Calculated distance to the site's neighbours and change in volume per atom are tabulated for 12 zinc-doped crystals. Calculations were done with r2SCAN in the unnamed plane-wave code.

```
crystal,crystal structure,defect,mean distance to neighbours (Å),change in volume (%)
Ag,fcc,"Zn-doped, cell of 27 atoms",2.8747,-0.528
YPt2Ge2,Cmme,"Zn-doped, cell of 30 atoms",2.5529,-0.155
GaFe3,Fm-3m,"Zn-doped, cell of 32 atoms",2.4937,0.077
GaB2Sb2As,P3m1,"Zn-doped, cell of 24 atoms",2.4606,2.865
Ga4In2As3P3,P1,"Zn-doped, cell of 36 atoms",2.4266,-1.489
AlAgHg2S4,I-42m,"Zn-doped, cell of 40 atoms",2.3874,0.043
Y3In2N5,R-3m,"Zn-doped, cell of 30 atoms",2.3786,-0.847
Al5Ga3AsP7,R3m,"Zn-doped, cell of 48 atoms",2.3719,-0.089
Al2GaP3,P3m1,"Zn-doped, cell of 24 atoms",2.3658,-0.159
AlInP2,R3m,"Zn-doped, cell of 52 atoms",2.3654,-1.093
SrTiO3,cubic perovskite,"Zn-doped, cell of 40 atoms",2.0110,0.514
GeO2,P3_121,"Zn-doped, cell of 27 atoms",1.8707,1.125
```

In this table, the change in volume per atom does not follow the distance to the site's neighbours in any clear way. Zn-doped Ag has the largest distance to the site's neighbours in the table, at 2.8747 Å. Zn-doped GeO2 has the smallest, at 1.8707 Å.